### Change in volume per atom and distance to the site's neighbours of point defects in crystals that contain oxygen

The following table covers 14 point defects in crystals that contain oxygen. Their change in volume per atom and distance to the site's neighbours are not measured values but results of PBEsol calculations that I carried out with the unnamed code.

| crystal | crystal structure | defect | change in volume (%) | mean distance to neighbours (Å) |
|---|---|---|---|---|
| PbO2 | Pnma | 12.5% S | 17.49 | 2.75 |
| SrCaO4 | C2 | Ba-doped, cell of 54 atoms | 1.06 | 2.68 |
| LaNbO4 | I4_1/a | 25% Ce | -0.78 | 2.46 |
| Zr3O | P6_322 | F-doped, cell of 24 atoms | 0.81 | 2.33 |
| ZrO2 | P2_1/c | Zn-doped, cell of 24 atoms | -0.12 | 2.20 |
| WO3 | P4/ncc | 25% Ce | 9.87 | 2.19 |
| SnO2 | Pbcn | P-doped, cell of 24 atoms | 7.83 | 2.19 |
| SrSnO3 | Pnma | In-doped, cell of 40 atoms | 1.03 | 2.14 |
| HfNb3O8 | R-3m | 12.5% N | 0.74 | 2.12 |
| SiO2 | C2/c | Yb-doped, cell of 24 atoms | 12.85 | 2.07 |
| CoPtO2 | R-3m | P-doped, cell of 28 atoms | 3.33 | 2.05 |
| TiO2 | P4_2/mnm | Sn-doped, cell of 24 atoms | 2.29 | 2.05 |
| MgZn2O3 | P3m1 | Li-doped, cell of 48 atoms | -0.69 | 1.99 |
| Ba2CuO3 | Immm | 6.67% N | 0.38 | 1.86 |

Of the crystals in the table, PbO2 with 12.5% S has the largest change in volume per atom (17.49 %) and LaNbO4 with 25% Ce the smallest (-0.78 %). No clear trend links the changes in volume per atom in the table to the distances to the site's neighbours.